Table of crystals that contain tungsten with band gaps

Below are 11 crystals that contain tungsten. Their band gaps were calculated with LDA. The program was the unnamed code. The mean atomic mass is not a result of the calculations. It follows from the formula.

| crystal | structure | band gap (eV) | mean atomic mass (u) |
|---|---|---|---|
| WP | Pnma | 0.00 | 107.4 |
| K2WO4 | C2/m | 4.60 | 46.6 |
| WGe2 | Pnma | 0.00 | 109.7 |
| Na2WO4 | spinel | 5.11 | 42.0 |
| LaWN3 | R3c | 0.94 | 73.0 |
| WO3 | P4/ncc | 1.07 | 58.0 |
| WS2 | P-3m1 | 1.00 | 82.7 |
| WN2 | P6_422 | 0.88 | 70.6 |
| LaWN3 | P2_1/m | 1.68 | 73.0 |
| WSi2 | I4/mmm | 0.00 | 80.0 |
| WO3 | Pm-3m | 0.56 | 58.0 |

4 crystals in the table contain oxygen. Their mean band gap is 2.83 eV. The mean for the others is 0.64 eV. As a rule, a higher mean atomic mass goes with a smaller band gap in this table. An exception is WS2. Its mean atomic mass of 82.7 u is higher than the 58.0 u of WO3 (Pm-3m). Its band gap of 1.00 eV is larger than the 0.56 eV of WO3 (Pm-3m).